## Minimum direct gap and effective hole mass, computed for crystals of space group P-3m1

Unnamed-code calculations with PBE supplied the minimum direct gap and effective hole mass of the 10 crystals of space group P-3m1 tabulated below.

```
crystal     minimum direct gap (eV)  hole mass (mₑ)
Cs2TlPb3I9                    1.524           0.168
V2Tl4O7                       2.623           0.708
HfSnO4                        2.126           1.708
LaGa2BiO6                     2.588           2.484
Zr2TiO6                       2.032           0.722
Ag3HBr2                       0.649           0.251
CdSnPb4Te6                    0.659           0.182
La2ScAl3O9                    2.206           0.805
Sc2O3                         3.885           0.822
HgSnPb4Se6                    0.319           0.261
```

The minimum direct gap and the effective hole mass mostly rise together in this table. Compared with HgSnPb4Se6, Cs2TlPb3I9 has a larger minimum direct gap, 1.524 eV against 0.319 eV. Even so, its effective hole mass of 0.168 mₑ is smaller than that of HgSnPb4Se6, 0.261 mₑ. Between HgSnPb4Se6, at 0.319 eV, and Sc2O3, at 3.885 eV, lie all other minimum direct gaps of the table. The 6 crystals that contain oxygen have a mean minimum direct gap of 2.577 eV. The others average 0.788 eV.